Crystals that contain selenium: band gap, transverse speed of sound and longitudinal speed of sound

The table lists band gap, transverse speed of sound and longitudinal speed of sound for 11 crystals that contain selenium. All values were calculated with PBEsol in the unnamed code.

| crystal | band gap (eV) | transverse speed of sound (km/s) | longitudinal speed of sound (km/s) |
|---|---|---|---|
| ZnCu2GeSe4 (I-4) | 0.00 | 2.287 | 4.4 |
| BeCu2GeTe3Se (P1) | 0.00 | 2.259 | 4.2 |
| Cd2SeS (R-3m) | 0.00 | 2.258 | 4.3 |
| MgCu2SiSe4 (I-42m) | 0.78 | 2.253 | 4.6 |
| GeSnPb2Se4 (P4/mmm) | 0.00 | 2.143 | 3.7 |
| Cu3AsSe3S (R3m) | 0.00 | 1.972 | 4.3 |
| Al2GaAg3Se6 (C2) | 0.35 | 1.843 | 4.0 |
| InSe (Pnnm) | 0.27 | 1.742 | 3.0 |
| Cu2GeSe3 (Cm) | 0.00 | 1.740 | 4.0 |
| ZnCd3Te2Se2 (Cmm2) | 0.48 | 1.702 | 3.5 |
| BaAg2GeSe4 (I222) | 0.00 | 1.552 | 3.1 |

Of all entries, ZnCu2GeSe4 has the highest transverse speed of sound (2.287 km/s) and BaAg2GeSe4 the lowest (1.552 km/s). A higher longitudinal speed of sound mostly goes with a higher transverse speed of sound here. Against this trend, the transverse speed of sound of MgCu2SiSe4 (2.253 km/s) is lower than that of BeCu2GeTe3Se (2.259 km/s), even though the longitudinal speed of sound of MgCu2SiSe4 (4.6 km/s) is higher than that of BeCu2GeTe3Se (4.2 km/s). Another exception is given by ZnCd3Te2Se2 and InSe. The longitudinal speed of sound of ZnCd3Te2Se2 is higher, at 3.5 km/s against 3.0 km/s, but its transverse speed of sound of 1.702 km/s is lower than that of InSe, which is 1.742 km/s. PBEsol usually gives band gaps smaller than those measured.